### Properties of crystals that contain potassium: volume per atom and band gap

Using VASP 6.6.1, the volume per atom and band gap of 10 crystals that contain potassium were calculated with rSCAN. The results are tabulated below.

```
crystal,structure,volume per atom (Å³),band gap (eV)
K2AgP,Cmcm,28.0,1.440
K2PdC2,P-3m1,23.8,1.539
K2PdO2,Immm,17.1,1.677
KNbO3,cubic perovskite,13.0,1.835
K2PtCl6,P4/mnc,25.8,2.028
KTaO3,cubic perovskite,12.7,2.589
KAlSnO4,P31c,17.3,3.336
K2MgC2O6,R-3m,11.8,4.773
KCl,CsCl type,26.6,5.784
KCl,rock salt,30.9,5.793
```

The band gap ranges from 1.440 eV for K2AgP to 5.793 eV for KCl (rock salt). Across the table, the band gap shows no clear dependence on the volume per atom.